### Band gaps for crystals of space group P6_3mc

For 16 crystals of space group P6_3mc, the table gives the band gaps, as calculated with r2SCAN in VASP 6.6.1. Structures: relaxed with PBE before these calculations. No calculation is needed for the mean atomic mass, which follows from the formula.

```
crystal   band gap (eV)  mean atomic mass (u)
VSiC2              0.00                    26
LuAuGe             0.00                   148
ScAuGe             0.00                   105
ScGaAu             0.00                   104
NbTlSn2            0.00                   134
TaC                0.00                    96
NbTlGe2            0.00                   111
AlGa2Sb3           0.37                    89
ZnCd2Te3           1.09                   112
AlBiO4             1.12                    50
Mg2HgS3            1.48                    58
AlGa2N3            2.77                    35
SiGe6O8            3.11                    39
AlSbO4             3.23                    35
Sr3GaPO7           3.44                    40
GaAl3N4            3.97                    26
```

The 4 crystals that contain oxygen have a mean band gap of 2.73 eV, the others one of 0.81 eV. Mean atomic mass and band gap mostly run opposite: a higher mean atomic mass usually means a smaller band gap. An exception: the mean atomic mass of Mg2HgS3 is higher than that of VSiC2 (58 u against 26 u), but its band gap is larger (1.48 eV against 0.00 eV).